Each row of the table below is one of 10 crystals of three elements. The columns give the bulk modulus, formation energy, density and shear modulus, which we calculated with PBEsol in the unnamed plane-wave code.

```
crystal   structure  bulk modulus (GPa)  formation energy (eV/atom)  density (g/cm³)  shear modulus (GPa)
SnPI             Cm                  24                      -0.084             5.05                   12
InTlTe5          C2                  19                      -0.106             6.79                   14
Nb2Fe3Mo       R-3m                 258                      -0.107             9.28                  104
AlGa2Sb3     C222_1                  53                      -0.120             5.12                   31
CuAu2Sn3      P-3m1                  90                      -0.177            10.68                   30
Ge4TeSe3        R3m                  46                      -0.190             5.88                   31
HgZnTe2      P6_3mc                  45                      -0.250             6.96                   17
ThCo2H2      P6/mmm                 161                      -0.308            10.82                   39
KSnSb        P6_3mc                  23                      -0.331             4.32                   13
Nb3WO8         C2/m                 267                      -2.425             7.12                  112
```

Looking down the shear modulus column, we found the largest value for Nb3WO8 (112 GPa) and the smallest for SnPI (12 GPa). As a rule, a higher shear modulus went along with a higher bulk modulus in this table. The rule was a tendency, and it had exceptions. The trend did not hold for every pair. InTlTe5 had the higher shear modulus (14 GPa against 12 GPa), yet its bulk modulus (19 GPa) was lower than that of SnPI (24 GPa).